Iodine-doped crystals, calculated density of states near the Fermi level and substitution energy

For 11 iodine-doped crystals, the density of states near the Fermi level and substitution energy were computed at the r2SCAN+D3(BJ) level in VASP and are listed here.

```
crystal     crystal structure                     defect  DOS within 0.4 eV of the Fermi level (states/eV per atom)  substitution energy (eV)
Zr3Te2                 I4/mmm  I-doped, cell of 25 atoms                                                      0.571                       0.4
Bi3Se4                   R-3m  I-doped, cell of 28 atoms                                                      0.412                       0.9
Zr3TiTe7Se               P3m1  I-doped, cell of 36 atoms                                                      0.410                      -0.4
TaMoS4                  P-6m2  I-doped, cell of 24 atoms                                                      0.372                       1.3
Sb8Te3                   C2/m  I-doped, cell of 33 atoms                                                      0.312                       0.1
ZrHfTe2Se2               P2/m  I-doped, cell of 24 atoms                                                      0.280                      -0.4
TaMoTe2Se2               P3m1  I-doped, cell of 24 atoms                                                      0.243                      -0.6
Pt4Se5S3                 P3m1  I-doped, cell of 36 atoms                                                      0.240                       1.0
NbW2Se2S4                  Cm  I-doped, cell of 27 atoms                                                      0.218                       1.1
TaPt3Se4S4               P3m1  I-doped, cell of 36 atoms                                                      0.201                       0.5
TaSn2SeS5                P3m1  I-doped, cell of 36 atoms                                                      0.189                       0.2
```

In this table, the substitution energy and the density of states near the Fermi level showed no clear relation to each other. The substitution energy ranged from -0.6 eV for I-doped TaMoTe2Se2 to 1.3 eV for I-doped TaMoS4. For the 5 crystals that contain tellurium, the mean substitution energy came to -0.2 eV, compared with 0.8 eV for the others.

The energies listed are for neutral defects, taking the pure elements as the source and sink of atoms.